All 10 films that contain gallium in the table were run with LAK in VASP 6.6.1, and the columns give electron affinity, ionisation energy and band gap. For the structures themselves, a prior relaxation with r2SCAN was used.

| crystal | crystal structure | film | electron affinity (eV) | ionisation energy (eV) | band gap (eV) |
|---|---|---|---|---|---|
| ScGaN2(11-20) | P3m1 | 6.7 Å | 2.4 | 4.628 | 2.277 |
| GaAlN2(11-20) | R3m | 9.4 Å | 3.3 | 5.869 | 2.570 |
| GaIn4As5(11-20) | R3m | 4.2 Å | 3.5 | 5.362 | 1.892 |
| GaInAs2(11-20) | P3m1 | 8.3 Å | 3.7 | 5.387 | 1.704 |
| Al2GaInN4(010) | Cm | 8.1 Å | 3.7 | 5.663 | 1.948 |
| Al4GaSb5(100) | Imm2 | 8.7 Å | 3.9 | 4.989 | 1.108 |
| Ga2SeS(100) | Pmn2_1 | 9.3 Å | 3.9 | 5.468 | 1.534 |
| Al3GaBiAs3(11-20) | R3m | 10.3 Å | 4.0 | 4.784 | 0.764 |
| Al2GaIn2P5(11-20) | R3m | 6.0 Å | 4.7 | 5.758 | 1.076 |
| Al3GaInP5(11-20) | R3m | 5.9 Å | 4.8 | 5.822 | 1.003 |

Crystals with a larger band gap mostly have a smaller electron affinity, though not in every case. GaAlN2(11-20) goes against this: its band gap is larger than that of ScGaN2(11-20) (2.570 eV against 2.277 eV), yet its electron affinity is larger, 3.3 eV against 2.4 eV. Mean electron affinity: 3.1 eV for the 3 crystals that contain nitrogen, 4.1 eV for all the others.